Calculated maximum atomic spin moment, maximum shift of a host atom, maximum gap near the Fermi level and defect formation energy for gallium vacancies

These 14 gallium vacancies are listed with their maximum atomic spin moment, maximum shift of a host atom, maximum gap near the Fermi level and defect formation energy, which we calculated with r2SCAN in the unnamed plane-wave code.

| crystal | crystal structure | defect | max. spin moment of an atom (μB) | max. shift of a host atom (Å) | max. gap near the Fermi level (eV) | defect formation energy (eV) |
|---|---|---|---|---|---|---|
| Ga3AsN2 | Cmc2_1 | Ga vacancy (3-fold site), cell of 35 atoms | 0.4 | 0.7 | 0.65 | 4.969 |
| ZnGa2S4 | I-4 | Ga vacancy (site 2 of 2), cell of 34 atoms | 0.4 | 0.1 | 2.39 | 5.788 |
| YGaO3 | R32 | Ga vacancy, cell of 39 atoms | 0.5 | 1.2 | 3.11 | 8.378 |
| GaN | zinc blende | Ga vacancy, cell of 31 atoms | 0.5 | 0.2 | 1.20 | 6.098 |
| GaAlN2 | Cm | Ga vacancy (site 1 of 3), cell of 35 atoms | 0.5 | 0.2 | 2.14 | 7.509 |
| Al2GaInN4 | Pmm2 | Ga vacancy, cell of 31 atoms | 0.6 | 0.2 | 0.93 | 7.261 |
| Al3Ga5N8 | P3m1 | Ga vacancy (site 5 of 5), cell of 47 atoms | 0.6 | 0.2 | 1.57 | 7.427 |
| Ga3AlN4 | P3m1 | Ga vacancy (site 2 of 3), cell of 31 atoms | 0.6 | 0.2 | 0.85 | 7.189 |
| AlGa3O6 | R3 | Ga vacancy (site 3 of 3), cell of 39 atoms | 0.6 | 0.2 | 3.47 | 9.662 |
| Sc3AlGa2N6 | Cm | Ga vacancy (site 2 of 2), cell of 35 atoms | 0.6 | 0.3 | 1.69 | 6.671 |
| Mg3AlGaO6 | R3m | Ga vacancy, cell of 43 atoms | 0.6 | 0.4 | 3.19 | 9.337 |
| AlGaO3 | Cm | Ga vacancy (6-fold site), cell of 29 atoms | 0.6 | 0.4 | 3.41 | 10.123 |
| AlGa3In4N8 | Cm | Ga vacancy (site 3 of 3), cell of 31 atoms | 0.6 | 0.4 | 0.28 | 7.393 |
| Al2Ga2GeO8 | C2/m | Ga vacancy, cell of 25 atoms | 0.7 | 0.2 | 2.76 | 9.774 |

The Ga vacancy in AlGaO3 has the highest defect formation energy in the table, 10.123 eV, while the Ga vacancy in Ga3AsN2 has the lowest, 4.969 eV. As the maximum gap near the Fermi level goes up, the defect formation energy mostly goes up with it.

The trend fails for the Ga vacancy in ZnGa2S4 and the Ga vacancy in AlGa3In4N8. The Ga vacancy in ZnGa2S4 leads in maximum gap near the Fermi level, 2.39 eV to 0.28 eV, and yet its defect formation energy of 5.788 eV is lower than the 7.393 eV of the Ga vacancy in AlGa3In4N8. The 5 crystals that contain oxygen have a mean defect formation energy of 9.455 eV. For the others it is 6.701 eV.

All defects here are neutral. Their energies are for atoms exchanged with the pure elements.